**Surface energy, mean nearest-neighbour distance and minimum direct gap of films with (110) faces**

Quantum ESPRESSO 7.5 was used with PBEsol for all entries. The table holds surface energy, mean nearest-neighbour distance and minimum direct gap. It covers 7 films with (110) faces.

| crystal | crystal structure | film | surface energy (J/m²) | mean nearest-neighbour distance (Å) | minimum direct gap (eV) |
|---|---|---|---|---|---|
| Rb2ICl(110) | P4/mmm | 8.8 Å | 0.14 | 3.423 | 3.662 |
| CdS(110) | zinc blende | 12.4 Å | 0.43 | 2.484 | 1.440 |
| BeTe(110) | zinc blende | 13.9 Å | 0.53 | 2.400 | 2.018 |
| SrTe(110) | rock salt | 4.7 Å | 0.54 | 3.139 | 2.307 |
| TiO2(110) | P4_2/mnm | 16.2 Å | 0.70 | 1.889 | 1.674 |
| Ba2YTaO6(110) | Fm-3m | 8.9 Å | 1.39 | 2.142 | 2.339 |
| HfSiO4(110) | F-43m | 11.6 Å | 1.58 | 1.671 | 0.943 |

A higher surface energy mostly goes with a smaller mean nearest-neighbour distance. The link is not strict. An exception is SrTe(110) compared with CdS(110). Its surface energy is higher: 0.54 J/m² versus 0.43 J/m². Its mean nearest-neighbour distance is larger: 3.139 Å versus 2.484 Å.